Results for crystals that contain phosphorus: densities of states near the Fermi level

Here we summarize r2SCAN calculations in VASP 6.6.1 of the densities of states near the Fermi level for 9 crystals that contain phosphorus. All calculations start from structures relaxed with PBE. The column with the mean atomic mass needs no calculation, since it follows from the formula.

\begin{tabular}{lrrr}
\hline
crystal & structure & mean atomic mass (u) & DOS within 0.2 eV of the Fermi level (states/eV per atom) \\
\hline
Ta2WMoP4 & Pm & 95.70 & 0.447 \\
Cd3Cu3P4 & P-42m & 65.18 & 0.509 \\
CaFe2P2 & I4/mmm & 42.74 & 0.388 \\
InPd5P & P4/mmm & 96.84 & 0.160 \\
CrP & NiAs type & 41.48 & 0.545 \\
TaNbP2 & Pmc2\_1 & 83.95 & 0.368 \\
TaWMoP3 & R3 & 92.28 & 0.487 \\
FeMoBiP & Pm & 97.94 & 0.778 \\
Na4PNCl2 & P3m1 & 25.98 & 0.169 \\
\hline
\end{tabular}

- Sorting the crystals by mean atomic mass does not put them in any recognizable order of density of states near the Fermi level.
- Of all the crystals listed, FeMoBiP has the highest density of states near the Fermi level (0.778 states/eV per atom) and InPd5P the lowest (0.160 states/eV per atom).
- The mean density of states near the Fermi level is 0.571 states/eV per atom for the 3 crystals that contain molybdenum and 0.357 states/eV per atom for all others.
- With almost equal mean atomic mass (96.84 u for InPd5P, 97.94 u for FeMoBiP), these two still differ clearly in density of states near the Fermi level: 0.160 states/eV per atom against 0.778 states/eV per atom.